Results for crystals that contain antimony: maximum zone-centre phonon frequency without LO shift and lattice thermal conductivity at 300 K

Calculations with PBEsol, carried out in VASP 6.6.1, provided the maximum zone-centre phonon frequency without LO shift and lattice thermal conductivity at 300 K of the 9 crystals that contain antimony given in the table. Mean atomic masses were obtained from the chemical formulas rather than from the calculations.

```
crystal,"max. phonon at Γ, no LO shift (cm⁻¹)",lattice thermal conductivity at 300 K (W/(m K)),mean atomic mass (u)
B3SbAsP (Imm2),722,177,43.35
B3SbP2 (Imm2),791,141,36.02
ZrCoSb (half-Heusler),238,24,90.64
Al6SbAs3P2 (P3m1),438,23,47.53
Al3InSb4 (P-43m),320,17,85.35
Al3Ga2InSb6 (P3m1),318,12,88.81
In3Sb2P (Imm2),300,10,103.16
LuPdSb (half-Heusler),161,9,134.38
Ca3Sb2 (P-3m1),188,2,72.75
```

Where the mean atomic mass is higher, the maximum zone-centre phonon frequency without LO shift is mostly lower. This trend is not followed by Al3Ga2InSb6 and Ca3Sb2. For Al3Ga2InSb6, the mean atomic mass is 88.81 u and the maximum zone-centre phonon frequency without LO shift is 318 cm⁻¹, while for Ca3Sb2 they are 72.75 u and 188 cm⁻¹. Thus the mean atomic mass of Al3Ga2InSb6 is higher, but its maximum zone-centre phonon frequency without LO shift is higher. The 4 crystals that contain phosphorus have a mean maximum zone-centre phonon frequency without LO shift of 563 cm⁻¹, whereas the mean for the remaining crystals is 245 cm⁻¹.